Calculated volume per atom and density for crystals that contain oxygen

This page collects 10 crystals that contain oxygen together with their volume per atom and density, which we calculated with PBE+D3(BJ) using GPAW 26.7.0. Unlike the other columns, the mean atomic mass comes straight from the formula rather than from the calculations.

| crystal | volume per atom (Å³) | mean atomic mass (u) | density (g/cm³) |
|---|---|---|---|
| SiO2 (R32) | 16.26 | 20.0 | 2.0 |
| CuO (P4/nmm) | 11.80 | 39.8 | 5.6 |
| Al2O3 (P-6m2) | 10.45 | 20.4 | 3.2 |
| CuO (NiAs type) | 9.48 | 39.8 | 7.0 |
| NiO (rock salt) | 9.34 | 37.3 | 6.6 |
| BaTiO3 (P4mm) | 13.05 | 46.6 | 5.9 |
| LiO (CsCl type) | 7.51 | 11.5 | 2.5 |
| PbO (P4/nmm) | 20.17 | 111.6 | 9.2 |
| SnO2 (P4_2/mnm) | 12.28 | 50.2 | 6.8 |
| SiO2 (P6_222) | 14.04 | 20.0 | 2.4 |

Crystals with a higher density mostly have a higher mean atomic mass as well, although the trend is not strict. One exception to this is CuO (NiAs type), which has a higher density than BaTiO3 (7.0 g/cm³ against 5.9 g/cm³), yet its mean atomic mass of 39.8 u is lower than the 46.6 u of BaTiO3. Although the atoms of BaTiO3 are heavier, it is the less dense of the two because they take up more room, with a volume per atom of 13.05 Å³ against 9.48 Å³ for CuO (NiAs type). Since density is the mean atomic mass divided by the volume per atom, this explains the difference.